The table lists density and volume per atom for 7 crystals that contain tungsten, calculated with r2SCAN in VASP. The mean atomic mass in the table comes from the formula of each crystal rather than from the calculations.

```
crystal	structure	density (g/cm³)	mean atomic mass (u)	volume per atom (Å³)
HfWH2O6	R-3	8.48	46	9.018
WMoO6	P4/mmm	5.68	47	13.728
VWO4	P2_1	7.92	50	10.442
TaAl10W	P312	5.68	53	15.467
WMo2N3	Cm	11.51	70	10.042
TiVW2N2	C222_1	11.88	82	11.523
ZrTiW12	Cmmm	17.05	168	16.310
```

Among the 3 crystals that contain oxygen, the density averages 7.36 g/cm³. For the remaining crystals, the average is 11.53 g/cm³. There is a general tendency for a higher density to go with a higher mean atomic mass. A departure from this pattern is seen for HfWH2O6 and TaAl10W. Their densities are 8.48 g/cm³ and 5.68 g/cm³, so HfWH2O6 has the higher density, but the mean atomic masses are 46 u and 53 u, so the mean atomic mass of HfWH2O6 is lower. Each atom in TaAl10W occupies more volume than in HfWH2O6, 15.467 Å³ against 9.018 Å³. Since density is the mean atomic mass divided by this volume, the larger volume makes TaAl10W the less dense of the two despite its heavier atoms.